## Computed density, volume per atom and band gap for crystals of space group R3m that contain phosphorus

With PBE in VASP, the density, volume per atom and band gap were calculated for 12 crystals of space group R3m that contain phosphorus, and the table collects the results. The mean atomic mass comes from the formula, not from the calculations. Whether every one of these crystals can be made is not settled by such calculations. Some exist only on paper.

```
crystal        mean atomic mass (u)  density (g/cm³)  volume per atom (Å³)  band gap (eV)
K3Li3AsP                       30.5            1.807                28.034            1.0
Mg2PBr                         39.9            2.336                28.347            0.4
Al3GaAs2P2                     45.3            3.389                22.199            1.4
Al6GaAs6P                      50.9            3.647                23.163            1.3
AlIn4P2N3                      59.0            5.274                18.585            0.0
Al4In4SbAs3P4                  64.9            4.186                25.727            0.7
Al5Sb4P                        65.3            3.837                28.258            0.2
GaSbAsP                        74.3            4.192                29.447            0.2
In7As3P4                       82.3            4.920                27.778            0.0
ZnSiBiP                        83.4            5.502                25.157            0.0
BaYbPBr                       105.3            5.441                32.144            1.4
SnPbBiP                       141.5            6.731                34.902            0.0
```

Crystals with a higher mean atomic mass tend to have a higher density as well. A counterexample is Al5Sb4P, whose mean atomic mass of 65.3 u is higher than the 59.0 u of AlIn4P2N3, while its density, 3.837 g/cm³, is lower than the 5.274 g/cm³ found for AlIn4P2N3.

With a volume per atom of 28.258 Å³ against 18.585 Å³, the atoms of Al5Sb4P occupy more room than those of AlIn4P2N3, and this more than offsets their greater mass, making Al5Sb4P the less dense crystal. The density ranges from 1.807 g/cm³ for K3Li3AsP to 6.731 g/cm³ for SnPbBiP.